# Table: product of resistivity and mean free path, basal-plane Drude plasma energy, elastic constant C11 and density for crystals that contain niobium

The table below gives the product of resistivity and mean free path, basal-plane Drude plasma energy, elastic constant C11 and density of 12 crystals that contain niobium, all calculated with r2SCAN in the unnamed code.

```json
[
  {"crystal": "TaNbRu2", "structure": "P4/mmm", "resistivity × mean free path (×10⁻¹⁶ Ω m²)": 8.3, "basal-plane Drude plasma energy (eV)": 5.77, "C11 (GPa)": 437.41, "density (g/cm³)": 12.460},
  {"crystal": "Nb3W", "structure": "P4/mmm", "resistivity × mean free path (×10⁻¹⁶ Ω m²)": 5.1, "basal-plane Drude plasma energy (eV)": 8.33, "C11 (GPa)": 295.76, "density (g/cm³)": 11.064},
  {"crystal": "Ta2NbN3", "structure": "P-6", "resistivity × mean free path (×10⁻¹⁶ Ω m²)": 35.1, "basal-plane Drude plasma energy (eV)": 3.23, "C11 (GPa)": 546.01, "density (g/cm³)": 12.050},
  {"crystal": "TaNbN2", "structure": "P-3m1", "resistivity × mean free path (×10⁻¹⁶ Ω m²)": 16.5, "basal-plane Drude plasma energy (eV)": 4.71, "C11 (GPa)": 652.60, "density (g/cm³)": 11.600},
  {"crystal": "Ta2NbCN2", "structure": "P-6m2", "resistivity × mean free path (×10⁻¹⁶ Ω m²)": 14.8, "basal-plane Drude plasma energy (eV)": 4.67, "C11 (GPa)": 608.14, "density (g/cm³)": 12.439},
  {"crystal": "TaNbC", "structure": "P-3m1", "resistivity × mean free path (×10⁻¹⁶ Ω m²)": 23.6, "basal-plane Drude plasma energy (eV)": 3.41, "C11 (GPa)": 461.33, "density (g/cm³)": 11.328},
  {"crystal": "Ta2Nb3", "structure": "R-3m", "resistivity × mean free path (×10⁻¹⁶ Ω m²)": 5.8, "basal-plane Drude plasma energy (eV)": 7.14, "C11 (GPa)": 249.43, "density (g/cm³)": 11.809},
  {"crystal": "NbW4", "structure": "R-3m", "resistivity × mean free path (×10⁻¹⁶ Ω m²)": 9.6, "basal-plane Drude plasma energy (eV)": 6.97, "C11 (GPa)": 464.36, "density (g/cm³)": 16.933},
  {"crystal": "NbMo2", "structure": "I4/mmm", "resistivity × mean free path (×10⁻¹⁶ Ω m²)": 8.6, "basal-plane Drude plasma energy (eV)": 7.52, "C11 (GPa)": 434.69, "density (g/cm³)": 9.637},
  {"crystal": "NbAs", "structure": "WC type", "resistivity × mean free path (×10⁻¹⁶ Ω m²)": 52.6, "basal-plane Drude plasma energy (eV)": 1.70, "C11 (GPa)": 238.54, "density (g/cm³)": 7.918},
  {"crystal": "Nb2RuMo", "structure": "P4/mmm", "resistivity × mean free path (×10⁻¹⁶ Ω m²)": 15.2, "basal-plane Drude plasma energy (eV)": 4.52, "C11 (GPa)": 425.52, "density (g/cm³)": 9.793},
  {"crystal": "NbAs", "structure": "NiAs type", "resistivity × mean free path (×10⁻¹⁶ Ω m²)": 24.7, "basal-plane Drude plasma energy (eV)": 2.54, "C11 (GPa)": 202.80, "density (g/cm³)": 7.818}
]
```

Of the crystals in the table, TaNbN2 has the highest elastic constant C11, 652.60 GPa, and NbAs (NiAs type) the lowest elastic constant C11, 202.80 GPa. There is a tendency for the elastic constant C11 to be higher in crystals whose density is higher.

TaNbRu2 and TaNbN2 go against this. The density of TaNbRu2 is higher (12.460 g/cm³ against 11.600 g/cm³), but its elastic constant C11 is lower (437.41 GPa against 652.60 GPa). The same kind of exception occurs for Ta2Nb3 and NbMo2. Although Ta2Nb3 has the higher density of the two (11.809 g/cm³ against 9.637 g/cm³), its elastic constant C11 is lower: 249.43 GPa against 434.69 GPa. Averaged over the 3 crystals that contain nitrogen, the elastic constant C11 is 602.25 GPa, against 356.65 GPa for the rest. TaNbN2 and Ta2Nb3 have nearly the same density (11.600 g/cm³ and 11.809 g/cm³) but clearly different elastic constants C11 (652.60 GPa and 249.43 GPa).